### Maximum atomic spin moment and maximum atomic orbital moment of point defects in crystals that contain tin

The table lists the maximum atomic spin moment and maximum atomic orbital moment of 8 point defects in crystals that contain tin. All values were calculated with PBEsol+SOC in VASP. Relaxation of the structures was done earlier, with r2SCAN.

```
crystal     crystal structure                        defect  max. spin moment of an atom (μB)  max. orbital moment of an atom (μB)
NiSnF6                    R-3    In-doped, cell of 32 atoms                               1.8                                0.211
MgSnAsP            I2_12_12_1    Ge-doped, cell of 32 atoms                               0.2                                0.002
Cd2SnO4                  Pbam  Sn vacancy, cell of 27 atoms                               0.6                                0.006
Cu2ZnSnS4               I-42m    Mn-doped, cell of 32 atoms                               3.6                                0.010
SnO2                   rutile                      6.25% As                               0.3                                0.006
Si5SnN8                    Pm     B-doped, cell of 28 atoms                               0.3                                0.000
SiGe3Sn2N8                R3m  Ge vacancy, cell of 27 atoms                               0.5                                0.002
Au5Sn                     R32    Mn-doped, cell of 24 atoms                               4.0                                0.010
```

The maximum atomic orbital moment and the maximum atomic spin moment tend to rise together. A larger maximum atomic orbital moment mostly goes with a larger maximum atomic spin moment. One exception is In-doped NiSnF6. It has a larger maximum atomic orbital moment than Mn-doped Au5Sn (0.211 μB against 0.010 μB), but a smaller maximum atomic spin moment (1.8 μB against 4.0 μB). The maximum atomic spin moment ranges from 0.2 μB for Ge-doped MgSnAsP to 4.0 μB for Mn-doped Au5Sn.